For 11 crystals of space group P3m1, the longitudinal speed of sound and elastic constant C44 were calculated with PBEsol in the unnamed code and are given below.

| crystal | longitudinal speed of sound (km/s) | C44 (GPa) |
|---|---|---|
| Cd4Hg2SeS5 | 3.71 | 14 |
| Y3Sc2InSb6 | 4.09 | 37 |
| In2Ni2Au | 4.13 | 36 |
| Zn6TeSeS4 | 4.81 | 25 |
| Al3Ga3SbAs5 | 5.03 | 34 |
| Al2GaAs2P | 5.89 | 38 |
| TiTa3Al2C2 | 6.05 | 151 |
| TaMo2SiC4 | 6.25 | 68 |
| ZrCuN2 | 6.72 | 45 |
| ScAl2InN4 | 7.48 | 49 |
| AlMoN2 | 7.63 | 60 |

TiTa3Al2C2 has the highest elastic constant C44 in the table (151 GPa), and Cd4Hg2SeS5 has the lowest elastic constant C44 (14 GPa). The longitudinal speed of sound follows the elastic constant C44 in most cases: a higher elastic constant C44, a higher longitudinal speed of sound. TiTa3Al2C2 and ScAl2InN4 do not follow this: TiTa3Al2C2 has the higher elastic constant C44 (151 GPa against 49 GPa), but its longitudinal speed of sound is lower (6.05 km/s against 7.48 km/s).